The table below contains 12 crystals that contain strontium. For each of them it gives the effective electron mass and band gap, which were calculated with PBE+D3(BJ) using VASP.

```
crystal               electron mass (mₑ)  band gap (eV)
Sr3Ga2Cl2O5 (I4/mmm)                0.32           1.74
SrPbF4 (P4/nmm)                     0.64           4.19
SrI2 (fluorite)                     0.53           3.08
SrH4O3 (Pmc2_1)                     0.48           4.45
Na4SrSe2F2 (P4/mmm)                 0.41           1.37
Sr6AlGaN6 (P-6)                     0.20           0.56
SrCa2SnF8 (P4mm)                    1.30           3.80
Sr2SnPbF8 (P4mm)                    0.66           3.43
SrO (P4/nmm)                        0.38           3.16
Rb4SrSe2F2 (P4/mmm)                 0.40           1.14
SrHgPBr (Pmm2)                      0.28           0.45
SrLi4Se2F2 (P4/mmm)                 0.53           1.58
```

Of all crystals in the table, SrH4O3 has the largest band gap (4.45 eV) and SrHgPBr the smallest (0.45 eV). Crystals with a larger effective electron mass mostly have a larger band gap as well, though not in every case. Compare Sr2SnPbF8 with SrH4O3. Although Sr2SnPbF8 has the larger effective electron mass (0.66 mₑ, against 0.48 mₑ for SrH4O3), its band gap of 3.43 eV is smaller than the 4.45 eV of SrH4O3. SrLi4Se2F2 and SrO also go against the tendency. Of the two, SrLi4Se2F2 has the larger effective electron mass (0.53 mₑ versus 0.38 mₑ), and still its band gap is smaller, with 1.58 eV for SrLi4Se2F2 against 3.16 eV for SrO.